**Minimum direct gap, density and lattice parameter c of crystals of space group R3 that contain oxygen**

Below are minimum direct gap, density and lattice parameter c of 11 crystals of space group R3 that contain oxygen. None of the values is measured. They were computed in VASP 6.6.1 with SCAN.

| crystal | minimum direct gap (eV) | density (g/cm³) | c (Å) |
|---|---|---|---|
| LuAl3O6 | 5.955 | 6.2 | 13.1970 |
| YAl3O6 | 5.883 | 4.6 | 13.1513 |
| Al3InO6 | 4.536 | 5.2 | 13.2859 |
| MgHfZnSnO6 | 3.884 | 7.1 | 14.1862 |
| NaLiTaNbO6 | 3.740 | 5.8 | 13.8591 |
| LiTaNbHO6 | 3.652 | 6.5 | 14.2010 |
| ScAlBi2O6 | 3.314 | 7.9 | 13.8402 |
| KLiTaNbO6 | 3.250 | 5.5 | 13.9896 |
| YAlIn2O6 | 3.034 | 6.1 | 14.3421 |
| LiTaNbAgO6 | 2.516 | 6.9 | 13.9540 |
| Na2BiSbO6 | 2.178 | 5.8 | 15.7361 |

No crystal here exceeds Na2BiSbO6 in lattice parameter c, at 15.7361 Å. None falls below YAl3O6, at 13.1513 Å. The lattice parameter c and the minimum direct gap tend to move in opposite directions. Crystals with a larger lattice parameter c mostly have a smaller minimum direct gap.

Not every pair fits. For MgHfZnSnO6, the lattice parameter c is 14.1862 Å, larger than the 13.8402 Å of ScAlBi2O6. Its minimum direct gap of 3.884 eV is larger than the 3.314 eV of ScAlBi2O6. Mean lattice parameter c: 13.5633 Å for the 5 crystals that contain aluminium, 14.3210 Å for all others.